Calculated mean nearest-neighbour distance and density of states near the Fermi level for films with (10-10) faces

The table below lists the mean nearest-neighbour distance and density of states near the Fermi level of 13 films with (10-10) faces, all calculated with LDA in GPAW 26.7.0.

```
crystal         crystal structure                    film  mean nearest-neighbour distance (Å)  DOS within 0.2 eV of the Fermi level (states/eV per atom)
CuO(10-10)               wurtzite                   5.4 Å                                 1.80                                                        0.7
NbSiC2(10-10)              P6_3mc                  11.0 Å                                 1.90                                                        0.3
TiO(10-10)                  P-62m                   7.1 Å                                 1.99                                                        0.7
ZrN(10-10)              NiAs type                   8.2 Å                                 2.20                                                        0.4
Nb2GaC(10-10)            P6_3/mmc                   5.4 Å                                 2.25                                                        0.5
Mo3P2C(10-10)                   –   8 Å, C at the surface                                 2.27                                                        0.6
Mo3AsP2(10-10)                  –  8 Å, As at the surface                                 2.38                                                        0.6
MoP(10-10)              NiAs type                   5.5 Å                                 2.38                                                        0.7
NiSe(10-10)             NiAs type                  12.5 Å                                 2.41                                                        0.6
CoPd(10-10)                 P-3m1                   6.8 Å                                 2.44                                                        1.2
MnPdGe(10-10)               P-62m                  16.0 Å                                 2.50                                                        0.4
ScRuGe(10-10)               P-62m                  11.9 Å                                 2.54                                                        0.6
YMgGa(10-10)                P-62m                  12.3 Å                                 2.81                                                        0.7
```

No clear relation between the mean nearest-neighbour distance and the density of states near the Fermi level is apparent in this table. At the upper end of the range of mean nearest-neighbour distance lies YMgGa(10-10) with 2.81 Å, and at the lower end CuO(10-10) with 1.80 Å.